Table of band gap, formation energy and mean nearest-neighbour distance for crystals of space group Imm2 that contain sulfur

The table holds calculated band gap, formation energy and mean nearest-neighbour distance. It covers 8 crystals of space group Imm2 that contain sulfur. The calculations used PBE in the unnamed plane-wave code. The mass column needs no calculation. The formula fixes it.

\begin{tabular}{lrrrr}
\hline
crystal & band gap (eV) & mean atomic mass (u) & formation energy (eV/atom) & mean nearest-neighbour distance (Å) \\
\hline
NbPtSe2S2 & 0.0 & 85 & -0.5646 & 2.449 \\
Hg5TeSe3S & 0.0 & 140 & -0.1809 & 2.702 \\
Cd5TeSe3S & 0.4 & 96 & -0.5877 & 2.676 \\
Cd5Se4S & 0.6 & 91 & -0.6331 & 2.637 \\
In2S3 & 0.8 & 65 & -0.5370 & 2.465 \\
Zn5TeSe3S & 1.0 & 72 & -0.6582 & 2.477 \\
Li4Ag4SO3 & 1.1 & 45 & -0.9024 & 2.044 \\
ScInTeS2 & 1.6 & 70 & -0.9322 & 2.541 \\
\hline
\end{tabular}

The mean nearest-neighbour distance is largest for Hg5TeSe3S, 2.702 Å, and smallest for Li4Ag4SO3, 2.044 Å. As a rule, the mean nearest-neighbour distance is larger where the mean atomic mass is higher. The rule is not strict. Compare NbPtSe2S2 and ScInTeS2. The mean atomic mass of NbPtSe2S2 is higher: 85 u against 70 u. But its mean nearest-neighbour distance is smaller: 2.449 Å against 2.541 Å.